**Table of band gaps: crystals that contain bismuth**

This table holds calculated band gaps for 12 crystals that contain bismuth. The calculations were done in VASP 6.6.1 at the TPSS level. Before these calculations, all structures were relaxed with rev-vdW-DF2. Mind that the mean atomic mass is not calculated here. It is fixed by the chemical formula.

\begin{tabular}{lrrr}
\hline
crystal & structure & mean atomic mass (u) & band gap (eV) \\
\hline
Ge2BiSb3S8 & R3m & 70 & 0.201 \\
GeBiSbS4 & R3m & 76 & 0.000 \\
MnBi2S4 & R-3m & 86 & 0.947 \\
Mn2BiCl & P4mm & 89 & 0.000 \\
GeBiSbSe4 & R3m & 103 & 0.000 \\
MnBi2Se4 & R-3m & 113 & 0.576 \\
GeBiSb3Te7 & P3m1 & 128 & 0.229 \\
SnBiSbTe4 & R3m & 137 & 0.287 \\
MnBi2Te4 & R-3m & 140 & 0.607 \\
TaBiTe4 & P-6m2 & 150 & 0.000 \\
Bi2Te2Se & R-3m & 150 & 0.154 \\
PdBi2 & I4/mmm & 175 & 0.000 \\
\hline
\end{tabular}

In this table, the mean atomic mass and the band gap show no clear relation. If we separate the 4 crystals that contain manganese from the rest, their mean band gap is 0.532 eV, against 0.109 eV for the rest.